Calculated values of volume per atom, density and band gap are given below for 15 crystals that contain zinc. All were obtained with PBE using VASP.

<table>
<tr><th>crystal</th><th>structure</th><th>volume per atom (Å³)</th><th>density (g/cm³)</th><th>band gap (eV)</th></tr>
<tr><td>ZnTl2Br4</td><td>P2_1</td><td>36.56</td><td>5.2</td><td>3.553</td></tr>
<tr><td>MgZnO2</td><td>Pmc2_1</td><td>12.27</td><td>4.1</td><td>2.028</td></tr>
<tr><td>Zn7SeS6</td><td>R3m</td><td>20.65</td><td>4.2</td><td>1.460</td></tr>
<tr><td>MgZn2O3</td><td>C222</td><td>12.31</td><td>4.6</td><td>1.456</td></tr>
<tr><td>Mg2ZnGeO4</td><td>Amm2</td><td>13.93</td><td>3.7</td><td>1.325</td></tr>
<tr><td>Mg3Zn2Be3S8</td><td>C2/m</td><td>17.51</td><td>2.9</td><td>1.074</td></tr>
<tr><td>ZnSn2O5</td><td>Cmcm</td><td>13.66</td><td>5.8</td><td>0.809</td></tr>
<tr><td>TiZnCS</td><td>R3m</td><td>16.88</td><td>3.9</td><td>0.522</td></tr>
<tr><td>Zn7HgTe7Se</td><td>Pm</td><td>29.62</td><td>5.7</td><td>0.442</td></tr>
<tr><td>ZnCu4</td><td>I4/m</td><td>12.40</td><td>8.6</td><td>0.000</td></tr>
<tr><td>ZnPb2N2</td><td>I4/mmm</td><td>18.85</td><td>8.9</td><td>0.000</td></tr>
<tr><td>HfZnCu2O4</td><td>P-3m1</td><td>13.05</td><td>6.9</td><td>0.000</td></tr>
<tr><td>Zn2Hg3Te4Se</td><td>Cm</td><td>32.45</td><td>6.8</td><td>0.000</td></tr>
<tr><td>Mg2ZnAu3</td><td>R-3m</td><td>18.60</td><td>10.5</td><td>0.000</td></tr>
<tr><td>ZnInTlO4</td><td>R3m</td><td>14.23</td><td>7.5</td><td>0.000</td></tr>
</table>

The band gap is mostly smaller where the density is higher. Against this trend, the band gap of ZnTl2Br4 (3.553 eV) is larger than that of Mg3Zn2Be3S8 (1.074 eV), even though the density of ZnTl2Br4 (5.2 g/cm³) is higher than that of Mg3Zn2Be3S8 (2.9 g/cm³).

Measured band gaps are usually larger than those calculated with PBE.